The following table gives calculated values of minimum direct gap, mean nearest-neighbour distance and formation energy for 15 crystals of space group P6_3/mmc. The calculations were carried out in VASP 6.6.1 at the r2SCAN level.

```
crystal,minimum direct gap (eV),mean nearest-neighbour distance (Å),formation energy (eV/atom)
LuAlO3,4.559,1.9250,-3.58
LaAlO3,4.034,1.9645,-3.39
YGaO3,3.529,1.9912,-3.02
Ba3Ta2PbO9,3.515,2.1682,-2.99
CsCaBr3,4.814,3.0911,-2.34
KTaO2,1.508,2.2710,-2.31
Zr2SN2,1.977,2.2738,-2.03
YN,1.386,2.3204,-1.92
LaN,0.656,2.4792,-1.55
Li2S,4.314,2.2933,-1.36
MgMoN2,1.772,2.1270,-1.12
BaH2,3.290,2.6957,-0.62
Cs3AgS,1.951,3.4784,-0.58
NaBeSb,1.927,2.7134,-0.30
LiInC,0.355,2.3995,0.59
```

The mean nearest-neighbour distance spans a range from 1.9250 Å for LuAlO3 up to 3.4784 Å for Cs3AgS. A general tendency emerges from the data, in that a higher formation energy is usually found in crystals with a larger mean nearest-neighbour distance. An exception to the trend appears when CsCaBr3 is compared with MgMoN2. The mean nearest-neighbour distance of CsCaBr3, 3.0911 Å, is larger than that of MgMoN2, 2.1270 Å, and still its formation energy is lower, -2.34 eV/atom against -1.12 eV/atom. For Ba3Ta2PbO9 the mean nearest-neighbour distance is 2.1682 Å and for MgMoN2 it is 2.1270 Å, so the two hardly differ, yet the formation energy amounts to -2.99 eV/atom in the first case and -1.12 eV/atom in the second.